Computed density and mean nearest-neighbour distance in a set of crystals that contain tantalum

Listed here are 11 crystals that contain tantalum together with their density and mean nearest-neighbour distance. The values were computed with LDA in VASP 6.6.1. The column for mean atomic mass is obtained from the formula of each crystal and not from the calculations.

```
crystal    structure  density (g/cm³)  mean nearest-neighbour distance (Å)  mean atomic mass (u)
TaP        rock salt             11.3                                2.498                 106.0
TaSi2         I4/mmm              9.2                                2.659                  79.0
TaNi6Si4       P-6m2              8.5                                2.263                  58.7
TaNb2W2       I4/mmm             14.8                                2.755                 146.9
TaSn2BiO6        R-3              8.6                                2.094                  72.3
TaW2N3         P-6m2             16.1                                2.181                  98.4
TaCr2W2       I4/mmm             15.4                                2.601                 130.5
TaC            P-62m             13.6                                2.145                  96.5
LuYTa2O8          C2              9.0                                1.955                  62.8
TaMoSe2S2      P-6m2              7.3                                2.477                  83.2
TaSi2C3        I-4m2              6.6                                1.924                  45.5
```

The data show that a larger mean nearest-neighbour distance is usually found alongside a higher mean atomic mass. Compared with TaSi2, TaW2N3 has a higher mean atomic mass, 98.4 u against 79.0 u. Its mean nearest-neighbour distance, however, is smaller: 2.181 Å against 2.659 Å.